# Computed density and mean nearest-neighbour distance for crystals with the fcc structure

Calculations with PET-OMat-S, run in UPET, provide the density and mean nearest-neighbour distance of the 10 crystals with the fcc structure below.

<table>
<tr><th>crystal</th><th>density (g/cm³)</th><th>mean nearest-neighbour distance (Å)</th></tr>
<tr><td>Cr</td><td>7.3</td><td>2.5572</td></tr>
<tr><td>Th</td><td>12.1</td><td>3.5550</td></tr>
<tr><td>W</td><td>18.5</td><td>2.8560</td></tr>
<tr><td>Pt</td><td>20.7</td><td>2.8062</td></tr>
<tr><td>Hf</td><td>13.2</td><td>3.1640</td></tr>
<tr><td>Rh</td><td>12.2</td><td>2.7079</td></tr>
<tr><td>Mo</td><td>10.0</td><td>2.8265</td></tr>
<tr><td>K</td><td>0.9</td><td>4.7043</td></tr>
<tr><td>Re</td><td>20.5</td><td>2.7748</td></tr>
<tr><td>Ta</td><td>15.9</td><td>2.9901</td></tr>
</table>

Of all entries, K has the largest mean nearest-neighbour distance (4.7043 Å) and Cr the smallest mean nearest-neighbour distance (2.5572 Å). Knowing the mean nearest-neighbour distance of a crystal here says little about its density. Pt and Mo have nearly the same mean nearest-neighbour distance (2.8062 Å and 2.8265 Å) but clearly different densities (20.7 g/cm³ and 10.0 g/cm³).